**Results for aluminium vacancies: outward shift of the neighbours and defect formation energy**

Calculated values of outward shift of the neighbours and defect formation energy are given for 15 aluminium vacancies. All calculations were carried out in SevenNet 0.13.0 at the SevenNet-l3i5 level.

```json
[
  {"crystal": "KAlF4", "crystal structure": "P4/mbm", "defect": "Al vacancy, cell of 23 atoms", "mean outward shift of neighbours (Å)": 0.152, "defect formation energy (eV)": 16.0},
  {"crystal": "AlIn2P3", "crystal structure": "P3m1", "defect": "Al vacancy, cell of 23 atoms", "mean outward shift of neighbours (Å)": -0.108, "defect formation energy (eV)": 3.9},
  {"crystal": "AlIn2P2N", "crystal structure": "P3m1", "defect": "Al vacancy, cell of 23 atoms", "mean outward shift of neighbours (Å)": -0.653, "defect formation energy (eV)": 2.1},
  {"crystal": "Al2Ga3As5", "crystal structure": "R3m", "defect": "Al vacancy (site 2 of 2), cell of 39 atoms", "mean outward shift of neighbours (Å)": -0.257, "defect formation energy (eV)": 2.5},
  {"crystal": "AlF3", "crystal structure": "Cmcm", "defect": "Al vacancy (site 2 of 2), cell of 23 atoms", "mean outward shift of neighbours (Å)": 0.000, "defect formation energy (eV)": 2.9},
  {"crystal": "AlRu", "crystal structure": "CsCl type", "defect": "Al vacancy, cell of 31 atoms", "mean outward shift of neighbours (Å)": -0.106, "defect formation energy (eV)": 3.2},
  {"crystal": "AlFe3", "crystal structure": "Cu3Au type", "defect": "Al vacancy, cell of 31 atoms", "mean outward shift of neighbours (Å)": -0.043, "defect formation energy (eV)": 1.9},
  {"crystal": "La3Al11", "crystal structure": "Immm", "defect": "Al vacancy (10-fold site), cell of 27 atoms", "mean outward shift of neighbours (Å)": -0.048, "defect formation energy (eV)": 0.3},
  {"crystal": "Al3Ga3As5N", "crystal structure": "Pmm2", "defect": "Al vacancy (site 3 of 3), cell of 23 atoms", "mean outward shift of neighbours (Å)": -0.308, "defect formation energy (eV)": 2.5},
  {"crystal": "Al2GaIn3Sb6", "crystal structure": "P-4m2", "defect": "Al vacancy, cell of 23 atoms", "mean outward shift of neighbours (Å)": -0.269, "defect formation energy (eV)": 1.3},
  {"crystal": "GaAlAs2", "crystal structure": "Cm", "defect": "Al vacancy (site 2 of 3), cell of 23 atoms", "mean outward shift of neighbours (Å)": -0.246, "defect formation energy (eV)": 2.5},
  {"crystal": "LiAl", "crystal structure": "R-3m", "defect": "Al vacancy, +2% biaxial strain in the (111) plane, cell of 31 atoms", "mean outward shift of neighbours (Å)": -0.240, "defect formation energy (eV)": 0.4},
  {"crystal": "Ti2AlC", "crystal structure": "P6_3/mmc", "defect": "Al vacancy, cell of 31 atoms", "mean outward shift of neighbours (Å)": 0.008, "defect formation energy (eV)": 2.4},
  {"crystal": "Sc3Al2InSb6", "crystal structure": "P4mm", "defect": "Al vacancy (site 1 of 2), cell of 47 atoms", "mean outward shift of neighbours (Å)": 0.163, "defect formation energy (eV)": 0.2},
  {"crystal": "Al3Ga2InP6", "crystal structure": "P31m", "defect": "Al vacancy, cell of 35 atoms", "mean outward shift of neighbours (Å)": -0.172, "defect formation energy (eV)": 3.9}
]
```

In this table, the outward shift of the neighbours does not follow the defect formation energy in any clear way. Among the listed crystals, the outward shift of the neighbours of the Al vacancy in Sc3Al2InSb6 is largest and that of the Al vacancy in AlIn2P2N is smallest, with 0.163 Å and -0.653 Å respectively. A mean outward shift of the neighbours of -0.311 Å is obtained for the 3 crystals that contain phosphorus, compared with -0.100 Å for the others. Defects are modelled as neutral. The atoms added or removed are exchanged with the pure elements in the energies given.